Here we have 12 crystals of space group P2/m, and for each one the density, transverse speed of sound and Poisson's ratio were calculated with PET-MAD-S 1.6, using UPET.

```
crystal     density (g/cm³)  transverse speed of sound (km/s)  Poisson's ratio
TiCrRu2O8             5.890                               4.5             0.29
Sc3GaIn2N6            6.282                               4.2             0.27
Y2ScGaN4              5.744                               4.1             0.26
Ti8CN3                4.840                               5.0             0.24
ZrMo3N4               8.550                               4.5             0.24
Y2ScInN4              6.139                               4.2             0.24
Y2ScAlN4              5.165                               4.6             0.24
Ta5NbV2C8            11.667                               3.7             0.23
Y4Sc3InN8             5.661                               4.6             0.21
YSc4AlN6              4.597                               5.6             0.20
NbW2MoSi8             7.959                               4.5             0.16
TaW2MoSi8             8.879                               4.3             0.16
```

If you run down the column, YSc4AlN6 has the highest transverse speed of sound at 5.6 km/s, and Ta5NbV2C8 has the lowest at 3.7 km/s. On the whole, the higher the density, the lower the transverse speed of sound, as a rule rather than without fail. Compare ZrMo3N4 with Y2ScGaN4. The density is higher for ZrMo3N4 (8.550 g/cm³ against 5.744 g/cm³), but the transverse speed of sound of ZrMo3N4 is higher (4.5 km/s against 4.1 km/s). Take Y2ScAlN4 4.6 km/s, Y2ScGaN4 4.1 km/s, Y2ScInN4 4.2 km/s: only one element changes, down its group, but the transverse speed of sound neither climbs nor drops all the way through.